Computed formation energy, mean nearest-neighbour distance and density of states near the Fermi level in crystals of space group Amm2

The table lists 10 crystals of space group Amm2 with their formation energy, mean nearest-neighbour distance and density of states near the Fermi level, all calculated with PBE in GPAW.

| crystal | formation energy (eV/atom) | mean nearest-neighbour distance (Å) | DOS within 0.2 eV of the Fermi level (states/eV per atom) |
|---|---|---|---|
| SrZrGaSb | -0.4361 | 2.9150 | 0.6 |
| WGeO5 | -1.6857 | 1.8706 | 0.1 |
| RbB2C6 | -0.0767 | 1.6479 | 0.2 |
| TiNbSi4 | -0.4837 | 2.5212 | 0.4 |
| Ni3Ru7 | 0.0610 | 2.5800 | 1.2 |
| AlNi | -0.4624 | 2.4727 | 0.5 |
| La2Ga4FeNi | -0.5219 | 2.6598 | 0.7 |
| Al3SiB5 | 0.1739 | 1.9727 | 0.2 |
| Nb3Zn4W3 | 0.1671 | 2.4964 | 0.4 |
| Y2Re4SiGeC2 | -0.3917 | 2.2119 | 0.5 |

There is no clear connection here between the formation energy and the mean nearest-neighbour distance. Of the crystals in the table, Al3SiB5 has the highest formation energy, 0.1739 eV/atom, and WGeO5 the lowest, -1.6857 eV/atom.